# Calculated band gaps of crystals of four elements

For 18 crystals of four elements we have calculated the band gaps with HSE06+D3(BJ), using the unnamed code, and the results are collected in the following table. The crystal structures had been relaxed beforehand with another method, r2SCAN+D3(BJ). The mean atomic mass in the table is not a result of the calculations. It follows directly from the formula. Calculations of this kind do not show whether all of these crystals can be made, and some of them exist only on paper.

```
crystal	structure	mean atomic mass (u)	band gap (eV)
H7C14N2F	P-1	9.3	0.45
H7C14N2Cl	P-1	9.9	0.32
H4C9SN2	C2/m	10.8	1.55
H7C14BrN2	P-1	11.8	0.27
H4SeC9N2	C2/m	13.7	0.00
AgCNO	P2_1/m	37.5	4.45
AgCNO	Ama2	37.5	3.69
AgCNO	Cm	37.5	3.75
ZrTi3Se4S4	Cm	56.6	0.41
ZrTiSe2S2	Cm	60.2	0.69
Zr3TiSe4S4	Cm	63.8	0.96
WMo3SeS7	Cm	64.6	1.38
HfTaNb2S8	C2/m	66.8	0.00
WMo3Se4S4	Cm	76.3	1.41
WMo3Se6S2	Cm	84.1	1.33
ZrTaSn2Se8	P2/m	95.1	0.00
Hf3TaSe6S2	P2/m	104.5	0.00
In2Bi2Sb2Te9	C2/m	136.0	0.28
```

Taking the 3 crystals that contain silver on their own, we find a mean band gap of 3.96 eV. For the remaining crystals the mean is 0.60 eV. The mean atomic mass and the band gap do not appear to be related in any clear way for these crystals.